# Outward shift of the neighbours, maximum shift of a host atom and defect formation energy of aluminium vacancies in crystals that contain silver

Here 6 aluminium vacancies in crystals that contain silver appear with their outward shift of the neighbours, maximum shift of a host atom and defect formation energy, each computed with MACE-MPA-0 using MACE 0.3.16.

```
crystal   crystal structure                                                                  defect  mean outward shift of neighbours (Å)  max. shift of a host atom (Å)  defect formation energy (eV)
Al3Ag                  C2/m                    Al vacancy (next to 3 Ag and 9 Al), cell of 35 atoms                                 -0.05                          0.098                           0.4
Al2CoAg              P4/mmm                                            Al vacancy, cell of 31 atoms                                  0.06                          0.166                           1.6
Al5Ag3                 Amm2                              Al vacancy (site 1 of 4), cell of 31 atoms                                 -0.04                          0.089                           0.4
Al5Ag2                 R-3m                              Al vacancy (site 2 of 3), cell of 27 atoms                                 -0.03                          0.081                           0.7
AlAg                WC type  Al vacancy, +0.8% biaxial strain in the (0001) plane, cell of 35 atoms                                 -0.03                          0.050                           0.3
BaAlAgH6              F-43m                                            Al vacancy, cell of 35 atoms                                  0.35                          0.354                           1.5
```

Crystals with a larger maximum shift of a host atom mostly have a higher defect formation energy as well. The Al vacancy in Al3Ag breaks the pattern relative to the Al vacancy in Al5Ag2. Its maximum shift of a host atom is larger (0.098 Å against 0.081 Å), and still its defect formation energy is lower (0.4 eV against 0.7 eV). The Al vacancy in BaAlAgH6 has the largest maximum shift of a host atom in the table, 0.354 Å, and the Al vacancy in AlAg the smallest, 0.050 Å.

The defect energies are for neutral defects, with atoms exchanged with the pure elements.